The table lists the band gap and ionisation energy of 17 sheets that contain lead, calculated with HSE06@PBE in GPAW 26.7.0. The crystal structures had been relaxed beforehand with rev-vdW-DF2.

| crystal | form | band gap (eV) | ionisation energy (eV) |
|---|---|---|---|
| BaSn2PbF8 | 2 layers | 5.0 | 6.71 |
| PbI2 | 3 layers | 3.0 | 6.58 |
| SnPbO2 | 4 layers | 1.4 | 5.16 |
| PbSeO3 | 2 layers | 4.4 | 6.75 |
| PbBrF | single layer | 4.0 | 7.84 |
| PbSe | 4 layers | 1.4 | 4.75 |
| SnPbBr4 | single layer | 3.1 | 7.03 |
| GePbO2 | single layer | 3.3 | 5.33 |
| PbCl2 | parallel, Cl over Cl | 4.0 | 8.06 |
| Sn2PbO3 | 2 layers | 2.1 | 4.98 |
| CdPbBr4 | single layer | 3.8 | 7.34 |
| Pb3SO6 | single layer | 3.7 | 6.75 |
| SnPb2O3 | 2 layers | 2.0 | 4.52 |
| PbC2O4 | single layer | 4.6 | 6.96 |
| PbIF | single layer | 3.1 | 7.12 |
| GePbS3 | single layer | 3.1 | 6.45 |
| PbBr2 | 2 layers | 3.5 | 7.54 |

No crystal here exceeds PbCl2 in ionisation energy, and none falls below SnPb2O3. Crystals with a larger band gap tend to have a higher ionisation energy as well, though not without exception. Compare BaSn2PbF8 and PbBr2: the first has the larger band gap, 5.0 eV against 3.5 eV, but its ionisation energy is lower, 6.71 eV against 7.54 eV. A mean ionisation energy of 7.44 eV is found for the 4 crystals that contain bromine, compared with 6.16 eV for the rest.